# Fermi velocity and density of states near the Fermi level of crystals of the CsCl type, calculated

We calculated Fermi velocity and density of states near the Fermi level for 8 crystals of the CsCl type. The runs used PBEsol in CP2K 2026.2. Results are in the table. Before these calculations, the structures were relaxed with r2SCAN. Mean atomic mass comes from the chemical formula, not from the calculations.

| crystal | mean Fermi velocity (×10⁵ m/s) | mean atomic mass (u) | DOS within 0.2 eV of the Fermi level (states/eV per atom) |
|---|---|---|---|
| TiRu | 7.277 | 74.47 | 0.25 |
| HfRu | 7.136 | 139.78 | 0.22 |
| FeCo | 3.786 | 57.39 | 0.68 |
| MnFe | 3.109 | 55.39 | 1.18 |
| FePt | 3.095 | 125.46 | 1.36 |
| VRu | 3.058 | 76.01 | 1.63 |
| FePd | 2.830 | 81.13 | 1.40 |
| FeNi | 2.552 | 57.27 | 1.55 |

Sorting by Fermi velocity roughly reverses the order by density of states near the Fermi level. A higher Fermi velocity mostly means a lower density of states near the Fermi level. An exception: TiRu has a higher Fermi velocity than HfRu (7.277 ×10⁵ m/s, 7.136 ×10⁵ m/s), but a higher density of states near the Fermi level (0.25 states/eV per atom, 0.22 states/eV per atom).